For 16 elemental crystals, unnamed-code calculations at the PBE level give the volume per atom and density shown below.

```
crystal	structure	volume per atom (Å³)	density (g/cm³)
H	P4/mmm	7.62	0.22
Mg	Fm-3m	28.18	1.43
Ca	Pm-3m	43.79	1.52
Mg	P-3m1	23.01	1.75
P	P4_122	23.98	2.15
Si	Pmmm	16.43	2.84
C	P6_522	6.22	3.21
Br	P-1	39.41	3.37
Ge	P3_112	22.63	5.33
Te	P4/mbm	39.06	5.42
As	Cmcm	22.90	5.43
Te	Cmcm	38.50	5.50
In	Fmmm	28.80	6.62
Ni	Pm-3m	12.65	7.71
Ni	bcc	10.98	8.88
Pt	Fmmm	16.27	19.91
```

- Density and volume per atom are not clearly related in these data.
- The density follows from the mean atomic mass over the volume per atom, times 1.6605 to convert from u/Å³ to g/cm³.
- Density barely separates Ge from Te (P4/mbm) (5.33 g/cm³, 5.42 g/cm³). Volume per atom does: 22.63 Å³ against 39.06 Å³.